I calculated the mean nearest-neighbour distance, density and formation energy for 20 crystals that contain tellurium with AM05, using SIESTA, and list the results below. Note on the table: the mean atomic mass is taken from the formula and is not a calculated quantity.

| crystal | mean nearest-neighbour distance (Å) | density (g/cm³) | mean atomic mass (u) | formation energy (eV/atom) |
|---|---|---|---|---|
| SrLi4TeC (R3m) | 2.456 | 3.38 | 36.43 | -0.1992 |
| AlAgTeS (Pmm2) | 2.557 | 4.69 | 73.63 | -0.2716 |
| Cu3TeS3Cl (R3m) | 2.311 | 4.71 | 56.23 | -0.1555 |
| Cu2AgTeS3Cl (Cm) | 2.335 | 4.83 | 61.77 | -0.1415 |
| Ge2SnTeS2 (Imm2) | 2.706 | 5.27 | 75.95 | -0.2273 |
| SrGa2Te4 (Cccm) | 2.764 | 5.30 | 105.35 | -0.7638 |
| AlCd2AgTe4 (I-42m) | 2.698 | 5.61 | 108.76 | -0.2738 |
| ZnIn2Te4 (I-4) | 2.707 | 5.76 | 115.06 | -0.3158 |
| CdCu2SnTe4 (I-42m) | 2.648 | 5.93 | 108.58 | -0.0844 |
| Bi4P4TeS5 (P2/m) | 2.525 | 5.96 | 89.12 | 0.1046 |
| GaIn3Te4 (I-42m) | 2.901 | 6.20 | 115.57 | -0.2809 |
| Zn4Te2SeS (C2/m) | 2.615 | 6.64 | 78.47 | -0.2829 |
| CuBiTe2 (R3m) | 2.729 | 6.68 | 131.93 | 0.1259 |
| LaTe (rock salt) | 3.204 | 6.73 | 133.25 | -1.5889 |
| FeTeS (Pmn2_1) | 2.336 | 7.09 | 71.83 | -0.2749 |
| ZnTe (rock salt) | 2.820 | 7.15 | 96.49 | -0.1199 |
| Cu2Te (antifluorite) | 2.645 | 7.42 | 84.90 | 0.2975 |
| TaPt2SnTe8 (P2/m) | 2.765 | 8.58 | 142.55 | -0.1674 |
| PtTe2 (CdI2 type) | 2.715 | 10.04 | 150.09 | -0.2805 |
| W5Te8 (C2/m) | 2.696 | 10.58 | 149.23 | 0.1805 |

Of all entries, LaTe shows the largest mean nearest-neighbour distance (3.204 Å) and Cu3TeS3Cl the smallest (2.311 Å). As a rule, a larger mean nearest-neighbour distance goes with a higher mean atomic mass in this table, with some exceptions.

The tendency does not hold for ZnTe and W5Te8. Although ZnTe has the larger mean nearest-neighbour distance, 2.820 Å compared with 2.696 Å, its mean atomic mass of 96.49 u is lower than the 149.23 u of W5Te8. Although the mean nearest-neighbour distance of Ge2SnTeS2 (2.706 Å) is close to that of PtTe2 (2.715 Å), their values of mean atomic mass, 75.95 u and 150.09 u, are well separated.